The table lists the density and mean nearest-neighbour distance of 19 crystals of space group P-3m1, as calculated with PBEsol in VASP.

```
crystal     density (g/cm³)  mean nearest-neighbour distance (Å)
Ca2AsF                3.136                                 2.83
Zn2SnTeSe2            6.663                                 2.76
Mg2PbSe2S             5.631                                 2.75
MnCr2Sb3              7.602                                 2.68
CoNiTe4               8.009                                 2.54
Al3Fe2Ni              6.067                                 2.45
MnFe5                 8.598                                 2.40
LuYN2                 8.856                                 2.39
CoPtRuSi6             6.730                                 2.35
NiSi2                 5.124                                 2.34
Cd2HgF6               7.387                                 2.33
Hf5NbC2N4            12.907                                 2.24
TaMoC2               11.476                                 2.22
TaW2N3               16.078                                 2.18
ZrMo3C2N2             8.359                                 2.18
ZrAlN2                5.856                                 2.14
Ti4Nb2CN5             6.473                                 2.13
VCr5C4                6.308                                 1.95
TiSiO4                1.912                                 1.69
```

The smallest mean nearest-neighbour distance was calculated for TiSiO4 and the largest for Ca2AsF, with values of 1.69 Å and 2.83 Å respectively. The mean nearest-neighbour distance does not follow the density in any clear way here.